Using PBEsol within the unnamed code, we calculated the product of resistivity and mean free path, elastic constant C44, Poisson's ratio and elastic constant C33 of 14 crystals of space group P3m1. The results are collected in the table. Calculations of this kind do not establish whether all of these crystals can be synthesised, and some of them exist only as hypothetical structures.

| crystal | resistivity × mean free path (×10⁻¹⁶ Ω m²) | C44 (GPa) | Poisson's ratio | C33 (GPa) |
|---|---|---|---|---|
| HfNbWC3 | 13.0 | 250.03 | 0.23 | 539 |
| Ti2VCN2 | 9.1 | 229.17 | 0.22 | 542 |
| HfTi2CN2 | 9.0 | 208.79 | 0.22 | 499 |
| WMoSiGe | 18.1 | 196.52 | 0.28 | 391 |
| HfMoCN | 16.1 | 150.19 | 0.25 | 769 |
| NbAlC2 | 31.7 | 103.59 | 0.34 | 239 |
| HfWSi | 18.5 | 87.46 | 0.40 | 257 |
| ZrMoN | 14.6 | 86.10 | 0.28 | 408 |
| NiCuRu2 | 6.9 | 82.09 | 0.32 | 409 |
| ZrWSi | 14.7 | 78.27 | 0.39 | 247 |
| Ti2AlAg | 23.0 | 52.82 | 0.29 | 243 |
| InNiAuSn | 9.1 | 52.34 | 0.35 | 195 |
| HfTiPC | 12.7 | 51.34 | 0.35 | 244 |
| NiAuPdSn | 12.1 | 30.35 | 0.45 | 224 |

For the crystals listed, the elastic constant C33 shows no evident dependence on the product of resistivity and mean free path. The comparison of HfTi2CN2 with InNiAuSn is instructive: the product of resistivity and mean free path is practically equal (9.0 ×10⁻¹⁶ Ω m² versus 9.1 ×10⁻¹⁶ Ω m²), while the elastic constant C33 differs clearly (499 GPa versus 195 GPa).